**Point defects in crystals that contain zinc compared by change in volume per atom, maximum atomic spin moment and maximum gap near the Fermi level**

The table below lists the calculated change in volume per atom, maximum atomic spin moment and maximum gap near the Fermi level of 8 point defects in crystals that contain zinc. All values were obtained with r2SCAN+rVV10 in the unnamed plane-wave code.

| crystal | crystal structure | defect | change in volume (%) | max. spin moment of an atom (μB) | max. gap near the Fermi level (eV) |
|---|---|---|---|---|---|
| ZnTe | wurtzite | 12.5% Fe | 0.146 | 3.435 | 0.6 |
| ZnS | zinc blende | 25% Co | −1.315 | 2.418 | 1.2 |
| ZnSnP2 | I-42d | Ni-doped, cell of 40 atoms | −2.333 | 0.966 | 0.7 |
| ZnMoO4 | P2/c | Cu-doped, cell of 24 atoms | −0.226 | 0.704 | 0.7 |
| Mg2ZnSe2S | Cmc2_1 | Cu-doped, cell of 48 atoms | −0.235 | 0.426 | 2.6 |
| Y2ZnNiO6 | R-3 | Al-doped, cell of 40 atoms | −0.933 | 0.370 | 0.9 |
| TiZnO3 | R3c | Bi-doped, cell of 40 atoms | 3.260 | 0.142 | 1.4 |
| ZnAl2O4 | spinel | Cd-doped, cell of 56 atoms | 2.048 | 0.119 | 3.9 |

At the upper end of the maximum atomic spin moment column stands ZnTe with 12.5% Fe with 3.435 μB. At the lower end stands Cd-doped ZnAl2O4 with 0.119 μB. When the crystals are compared pairwise, the one with the larger maximum atomic spin moment mostly has the smaller maximum gap near the Fermi level. An exception is found in ZnS with 25% Co and Cu-doped ZnMoO4. The maximum atomic spin moment is 2.418 μB for ZnS with 25% Co and 0.704 μB for Cu-doped ZnMoO4, so ZnS with 25% Co has the larger maximum atomic spin moment, while its maximum gap near the Fermi level, 1.2 eV, is larger than that of Cu-doped ZnMoO4, 0.7 eV. The mean maximum atomic spin moment is 1.811 μB for the crystals outside the group of 4 that contain oxygen, and 0.334 μB within that group.